For 6 films that contain iodine, the surface energy, mean nearest-neighbour distance and band gap were calculated with PBEsol in the unnamed code, and the results are collected below.

```
crystal         crystal structure    film  surface energy (J/m²)  mean nearest-neighbour distance (Å)  band gap (eV)
La2Al2I(11-20)           P6_3/mmc   8.7 Å                   0.98                               2.9533           0.00
CuAgI2(11-20)                P3m1  10.8 Å                   0.08                               2.5871           1.39
VCr2As2I2(001)               C2/m  12.2 Å                   0.10                               2.5499           0.00
SrBiIO2(100)                 Cmcm  11.7 Å                   0.89                               2.4415           1.59
BaScIO2(100)                 Cmcm   9.1 Å                   1.15                               2.3586           0.32
AgIO4(001)                 I4_1/a  11.7 Å                   0.21                               1.9044           0.00
```

Sorting the crystals by band gap leaves their surface energy without any recognisable pattern.